### Outward shift of the neighbours and gap between filled and empty levels of point defects in crystals that contain zinc

The outward shift of the neighbours and gap between filled and empty levels of 8 point defects in crystals that contain zinc were calculated with LDA in CP2K and are tabulated below.

```
crystal      crystal structure                                                       defect  mean outward shift of neighbours (Å)  gap between filled and empty levels (eV)
Zn3Cd3SeS5                P3m1            Zn-on-Cd antisite (site 3 of 3), cell of 36 atoms                                  −0.2                                     0.464
MgZnF4                    Cmmm                          Mg-on-Zn antisite, cell of 24 atoms                                   0.0                                     4.870
ZnHg2Te2S                 Imm2                                 Zn vacancy, cell of 29 atoms                                  −0.1                                     0.000
Cu2ZnSnS4                  I-4                                 Sn vacancy, cell of 31 atoms                                  −0.1                                     0.000
ZnCd3S4                     Cm            Zn-on-Cd antisite (site 1 of 3), cell of 32 atoms                                  −0.2                                     1.072
ZnCd5Te3Se3                 Cm  Se-on-Te antisite (next to 3 Cd and 1 Zn), cell of 36 atoms                                  −0.1                                     0.294
Mg5ZnCdSe7                Imm2                   Se vacancy (site 2 of 7), cell of 27 atoms                                  −0.3                                     0.633
ZnSnSb2                  I-42d                                 Sn vacancy, cell of 31 atoms                                  −0.4                                     0.000
```

Here outward shift of the neighbours gives no clear indication of gap between filled and empty levels.